**Table of density and volume per atom for crystals of space group Cmmm**

Below are calculated density and volume per atom for 19 crystals of space group Cmmm. Method: PBE, program: VASP.

```
crystal  density (g/cm³)  volume per atom (Å³)
TlBr3               3.99                 46.23
La2ZrO3             3.56                 32.42
PrYSe3              4.93                 31.45
Lu                  9.42                 30.85
AlIn2N3             3.54                 23.36
In3PN2              5.94                 18.79
GaSi3S2             3.25                 18.58
Al3Cl               2.63                 18.37
Ti3Ta5             12.06                 18.04
Pd                 10.66                 16.58
TiMoGe4             7.63                 15.76
NaBe3               1.33                 15.57
GeSn2O3             6.48                 15.29
Mg2CdO3             4.61                 12.56
LiTa3O4            10.34                 12.32
TaH                13.40                 11.28
LiTmH4              4.63                 10.76
GaAl3N4             4.90                  8.76
VAl3N4              4.50                  8.67
```

The highest density belongs to TaH (13.40 g/cm³), the lowest to NaBe3 (1.33 g/cm³). I don't see any clear relation between density and volume per atom in this table. For reference: density equals mean atomic mass over volume per atom. Taking u and Å³ and multiplying by 1.6605 converts the result to g/cm³. The density hardly differs between PrYSe3 (4.93 g/cm³) and GaAl3N4 (4.90 g/cm³), yet the volume per atom does: 31.45 Å³ against 8.76 Å³.